## Point defects in crystals that contain niobium: distance to the site's neighbours, change in volume per atom, maximum atomic spin moment and substitution energy

The table lists distance to the site's neighbours, change in volume per atom, maximum atomic spin moment and substitution energy for 7 point defects in crystals that contain niobium, calculated at the r2SCAN level with the unnamed code.

```
crystal    crystal structure                      defect  mean distance to neighbours (Å)  change in volume (%)  max. spin moment of an atom (μB)  substitution energy (eV)
LiNbO3                   R3c  Rh-doped, cell of 40 atoms                           1.9669                −1.153                             0.916                     8.979
KNbO3                    R3m  Ir-doped, cell of 45 atoms                           1.9687                −1.973                             0.778                     8.386
NaLiNb2O6                 R3   N-doped, cell of 40 atoms                           2.2044                 0.541                             0.617                     5.347
Na2TaNbO6                 R3   N-doped, cell of 30 atoms                           2.0406                 0.783                             0.606                     5.305
NbN                  WC type  Fe-doped, cell of 36 atoms                           2.2689                −0.793                             3.046                     2.780
Nb4VSe8             P6_3/mmc   I-doped, cell of 26 atoms                           2.7828                 1.284                             1.999                     0.660
NbMoN2                 P-6m2  Mn-doped, cell of 36 atoms                           2.2438                −0.024                             3.898                    −1.763
```

A larger distance to the site's neighbours tends to go with a lower substitution energy. The trend does not hold for N-doped NaLiNb2O6 and N-doped Na2TaNbO6: with a larger distance to the site's neighbours (2.2044 Å against 2.0406 Å), N-doped NaLiNb2O6 has a higher substitution energy (5.347 eV against 5.305 eV). The substitution energy is highest for Rh-doped LiNbO3, at 8.979 eV, and lowest for Mn-doped NbMoN2, at −1.763 eV.